### Results for films that contain boron: ionisation energy, band gap and electron affinity

The table lists the ionisation energy, band gap and electron affinity of 9 films that contain boron. All values were calculated with HSE06@PBE in GPAW 26.7.0. The geometries were not relaxed in these runs. They had been relaxed with PBE before.

\begin{tabular}{lrrrrr}
\hline
crystal & crystal structure & film & ionisation energy (eV) & band gap (eV) & electron affinity (eV) \\
\hline
BP(110) & zinc blende & 16.1 Å & 5.92 & 1.197 & 4.718 \\
CaPbB4C4(100) & I422 & 8.1 Å & 4.69 & 0.844 & 3.848 \\
BN(110) & zinc blende & 12.8 Å & 7.59 & 3.986 & 3.604 \\
Al5B5Sb2N8(11-20) & – & 7 Å, Sb at the surface & 5.42 & 1.838 & 3.586 \\
B2PN(11-20) & P3m1 & 7.2 Å & 5.28 & 1.883 & 3.398 \\
AlBN2(010) & Cm & 4.0 Å & 5.70 & 2.464 & 3.238 \\
YInB2N4(010) & Cm & 4.3 Å & 4.92 & 1.698 & 3.227 \\
AlGaB2N4(11-20) & P3m1 & 4.3 Å & 5.87 & 2.763 & 3.109 \\
LiBO2(110) & I-42d & 8.9 Å & 7.91 & 7.095 & 0.815 \\
\hline
\end{tabular}

In ionisation energy, LiBO2(110) leads the table with 7.91 eV. CaPbB4C4(100) comes last with 4.69 eV. The band gap tends to follow the ionisation energy. It is mostly larger where the ionisation energy is higher. BP(110) and B2PN(11-20) break the tendency. With 5.92 eV, the ionisation energy of BP(110) is higher than the 5.28 eV of B2PN(11-20). Its band gap, 1.197 eV, is smaller than the 1.883 eV of B2PN(11-20).